The table lists the transverse speed of sound, mean nearest-neighbour distance and Poisson's ratio of 15 crystals that contain cobalt, calculated with EAM in LAMMPS 22 Jul 2025. The calculations do not provide the mean atomic mass. It is obtained from the formula of each crystal.

\begin{tabular}{lrrrrr}
\hline
crystal & structure & transverse speed of sound (km/s) & mean nearest-neighbour distance (Å) & Poisson's ratio & mean atomic mass (u) \\
\hline
FeCoPd2 & P2/m & 2.4 & 2.6433 & 0.3580 & 81.90 \\
CoAg & Fdd2 & 2.1 & 2.6148 & 0.3635 & 83.40 \\
CoNiPd2Pt2 & P2\_1/m & 2.1 & 2.6027 & 0.3706 & 120.10 \\
Co3NiCu8Ag4 & P3m1 & 1.9 & 2.5691 & 0.3820 & 73.46 \\
CoNi3Cu8Ag4 & P3m1 & 1.8 & 2.5688 & 0.3850 & 73.43 \\
Co3Cu3Pt2 & P4mm & 2.0 & 2.5419 & 0.3640 & 94.70 \\
CoCu4 & I4/m & 2.5 & 2.5367 & 0.3190 & 62.62 \\
CoNi2Pt & P2/m & 2.2 & 2.5360 & 0.3531 & 92.85 \\
Co2CuAg & P3m1 & 2.1 & 2.5335 & 0.3656 & 72.32 \\
Fe8Co4Ni3Pd & Pmm2 & 2.2 & 2.5072 & 0.3610 & 60.31 \\
Fe3Co4Ni5 & Pmm2 & 2.7 & 2.5050 & 0.3299 & 58.06 \\
Co5Ni2Cu & P3m1 & 2.8 & 2.5018 & 0.3226 & 59.45 \\
Co10NiCu & P3m1 & 2.7 & 2.5013 & 0.3338 & 59.30 \\
CoNi2Cu2 & R3m & 2.8 & 2.4984 & 0.2922 & 60.68 \\
Co4Ni3Cu5 & Pmm2 & 2.7 & 2.4964 & 0.3084 & 60.80 \\
\hline
\end{tabular}

On the whole, the transverse speed of sound and the Poisson's ratio move in opposite directions, with a higher transverse speed of sound mostly matching a lower Poisson's ratio. The tendency does not hold for CoNiPd2Pt2 and Co3Cu3Pt2. Although CoNiPd2Pt2 has a higher transverse speed of sound, 2.1 km/s compared with 2.0 km/s, its Poisson's ratio of 0.3706 is higher than the 0.3640 of Co3Cu3Pt2. A further exception is found for Fe3Co4Ni5 relative to CoCu4. Its transverse speed of sound of 2.7 km/s is higher than the value of 2.5 km/s for CoCu4. Its Poisson's ratio, however, is higher, at 0.3299 compared with 0.3190. The mean Poisson's ratio is 0.3740 among the 4 crystals that contain silver and 0.3375 among the others. CoNi3Cu8Ag4 shows the highest Poisson's ratio, 0.3850. At the other end, CoNi2Cu2 has the lowest Poisson's ratio, 0.2922.

Calculations of this kind do not show whether all of these crystals can be made. Some of them exist only on paper.